Density of states near the Fermi level, basal-plane phonon-limited resistivity at 300 K and electron mean free path at 300 K of crystals of two elements

Each of the 13 crystals of two elements in the table was calculated with PBEsol in the unnamed code, and the table gives the resulting density of states near the Fermi level, basal-plane phonon-limited resistivity at 300 K and electron mean free path at 300 K.

| crystal | DOS within 0.2 eV of the Fermi level (states/eV per atom) | basal-plane phonon-limited resistivity at 300 K (μΩ cm) | electron mean free path at 300 K (nm) |
|---|---|---|---|
| Pd5Pt3 (R-3m) | 2.005 | 9.41 | 6.4 |
| Pt3Ir (P4/mmm) | 1.619 | 10.58 | 4.6 |
| NiIr3 (P4/mmm) | 1.118 | 7.23 | 7.0 |
| LaPt5 (P6/mmm) | 0.717 | 29.75 | 5.2 |
| HfCd3 (I4/mmm) | 0.690 | 34.52 | 4.1 |
| LaI (NiAs type) | 0.565 | 20.31 | 10.9 |
| Ni3N (P6_322) | 0.559 | 40.25 | 6.4 |
| OsO2 (rutile) | 0.463 | 28.94 | 6.7 |
| TaW2 (CdI2 type) | 0.425 | 3.84 | 23.6 |
| VB2 (P6/mmm) | 0.391 | 8.45 | 9.9 |
| Cu3Pt (I4/mmm) | 0.340 | 2.90 | 35.3 |
| W7Mo (P-4m2) | 0.330 | 14.36 | 10.8 |
| NbB2 (I4_1/amd) | 0.329 | 8.20 | 7.8 |

Of all the entries, Pd5Pt3 reaches the highest density of states near the Fermi level and NbB2 the lowest, with 2.005 states/eV per atom and 0.329 states/eV per atom respectively. Crystals with a longer electron mean free path at 300 K tend to have a lower density of states near the Fermi level, though not in every case. The tendency does not hold for TaW2 and NbB2. Although the electron mean free path at 300 K of TaW2 is longer (23.6 nm compared with 7.8 nm), its density of states near the Fermi level of 0.425 states/eV per atom is higher than the 0.329 states/eV per atom of NbB2. Of the crystals in the table, 4 contain platinum. Their mean density of states near the Fermi level is 1.170 states/eV per atom, against 0.541 states/eV per atom for the others.